Comparing crystals of space group P-4m2 by formation energy, isotopically pure lattice thermal conductivity at 300 K and lattice parameter a

In this example, UPET and PET-MAD-S 1.6+D3(BJ) were used to calculate the formation energy, isotopically pure lattice thermal conductivity at 300 K and lattice parameter a for 6 crystals of space group P-4m2, and the results are collected in the table below.

```
crystal    formation energy (eV/atom)  lattice thermal conductivity at 300 K, single isotopes (W/(m K))  a (Å)
Li2Zn2AsP                       -0.67                                                                 7  4.067
In2SbAs                         -0.26                                                                13  4.430
CdZnS2                          -0.94                                                                14  3.932
GePbC2                           1.01                                                                99  3.444
GeSnC2                           0.58                                                               216  3.380
GeSiC2                          -0.01                                                               356  3.146
```

One trend stands out: when the lattice parameter a is larger, the isotopically pure lattice thermal conductivity at 300 K is in most cases lower. Looking closely, In2SbAs and Li2Zn2AsP do not fit the pattern. The lattice parameter a is 4.430 Å for In2SbAs and 4.067 Å for Li2Zn2AsP, while the isotopically pure lattice thermal conductivity at 300 K is 13 W/(m K) for In2SbAs and 7 W/(m K) for Li2Zn2AsP, so the isotopically pure lattice thermal conductivity at 300 K of In2SbAs is higher. The highest isotopically pure lattice thermal conductivity at 300 K belongs to GeSiC2, at 356 W/(m K). At the other end sits Li2Zn2AsP, whose isotopically pure lattice thermal conductivity at 300 K of 7 W/(m K) is the lowest in the table.